### Calculated distance to the site's neighbours and change in volume per atom across point defects in crystals that contain selenium

For 12 point defects in crystals that contain selenium, the table reports distance to the site's neighbours and change in volume per atom. All entries come from r2SCAN+D3(BJ) calculations run in VASP.

```
crystal      crystal structure                      defect  mean distance to neighbours (Å)  change in volume (%)
GaInTeSe                   R3m                      25% Pb                           2.8777                 5.072
MoSe2                 P6_3/mmc                      25% Au                           2.7727                 3.255
PtSe2                CdI2 type  In-doped, cell of 27 atoms                           2.6825                 3.242
Sn2SeS3                   P3m1  Te-doped, cell of 36 atoms                           2.8662                 2.056
HfTiSe2S2                 P2/m  In-doped, cell of 24 atoms                           2.6643                 1.578
Hf2TeSeS2                   Pm  In-doped, cell of 24 atoms                           2.7815                 1.116
TaWSe2S2                  P3m1                     12.5% P                           2.4086                 0.165
WMo3Se5S3                 P3m1   P-doped, cell of 36 atoms                           2.4028                -0.526
InSe                  P6_3/mmc  Zr-doped, cell of 32 atoms                           2.6780                -0.625
ZrHf3Te4Se4               P3m1  As-doped, cell of 36 atoms                           2.6294                -0.829
W3MoTe4Se4                  Pm                    12.5% Br                           2.5962                -0.962
W2SeS3                  P2_1/m                     16.7% N                           2.0131                -1.751
```

Sorting by distance to the site's neighbours shows a tendency: the larger the distance to the site's neighbours, the larger the change in volume per atom, with some departures. Consider Te-doped Sn2SeS3 and MoSe2 with 25% Au. Although the distance to the site's neighbours of Te-doped Sn2SeS3 is larger (2.8662 Å against 2.7727 Å), its change in volume per atom is smaller: 2.056 % against 3.255 %.